The table below lists the substitution energy and maximum gap near the Fermi level of 20 bismuth-doped crystals, all calculated with PBE in VASP 6.6.1.

| crystal | crystal structure | defect | substitution energy (eV) | max. gap near the Fermi level (eV) |
|---|---|---|---|---|
| SiO2 | P4_2/mnm | Bi-doped, cell of 24 atoms | 9.11 | 2.0 |
| HfSiO4 | I4_1/amd | Bi-doped, cell of 36 atoms | 8.82 | 3.5 |
| Mg2Zr3O8 | P6_3mc | Bi-doped, cell of 26 atoms | 7.83 | 2.4 |
| TiGeO4 | Pnc2 | Bi-doped, cell of 24 atoms | 7.39 | 1.0 |
| Si5GeN8 | I-4 | Bi-doped, cell of 56 atoms | 6.36 | 1.9 |
| LaYAl2O6 | R32 | Bi-doped, cell of 40 atoms | 6.11 | 3.9 |
| Si4GeC5 | P3m1 | Bi-doped, cell of 40 atoms | 6.04 | 1.2 |
| SrTiO3 | cubic perovskite | Bi-doped, cell of 40 atoms | 5.58 | 2.0 |
| ZrSi5N8 | I-4 | Bi-doped, cell of 28 atoms | 5.30 | 1.7 |
| Si3Ge3N8 | Cc | Bi-doped, cell of 28 atoms | 4.59 | 1.2 |
| NaYS2 | R-3m | Bi-doped, cell of 28 atoms | 4.47 | 2.5 |
| SrMg2FeH8 | P-3m1 | Bi-doped, cell of 36 atoms | 3.82 | 0.9 |
| ZrSiC2 | P3m1 | Bi-doped, cell of 36 atoms | 3.02 | 0.8 |
| SrSnO3 | cubic perovskite | Bi-doped, cell of 40 atoms | 2.86 | 1.3 |
| Rb2TeS | P3 | Bi-doped, cell of 36 atoms | 1.65 | 0.4 |
| Si4Ge | Cm | Bi-doped, cell of 30 atoms | 1.54 | 0.5 |
| Al2Ga3As5 | R3m | Bi-doped, cell of 30 atoms | 1.21 | 0.3 |
| Sn2SeS3 | Ima2 | Bi-doped, cell of 24 atoms | 0.91 | 0.3 |
| HfTiNi2Sn2 | Pmn2_1 | Bi-doped, cell of 24 atoms | 0.89 | 0.4 |
| CdSnS3 | R-3 | Bi-doped, cell of 30 atoms | 0.80 | 0.6 |

A larger maximum gap near the Fermi level is usually found in the crystals with a higher substitution energy, although not in every case. Compare Bi-doped TiGeO4 with Bi-doped NaYS2. Although Bi-doped TiGeO4 has a higher substitution energy (7.39 eV versus 4.47 eV), its maximum gap near the Fermi level is smaller (1.0 eV versus 2.5 eV). For Bi-doped LaYAl2O6 the substitution energy is 6.11 eV, for Bi-doped Si4GeC5 it is 6.04 eV, almost the same. Their maximum gap near the Fermi level, on the other hand, is 3.9 eV and 1.2 eV.

Each defect is neutral, and its energy is counted for atoms exchanged with the pure elements.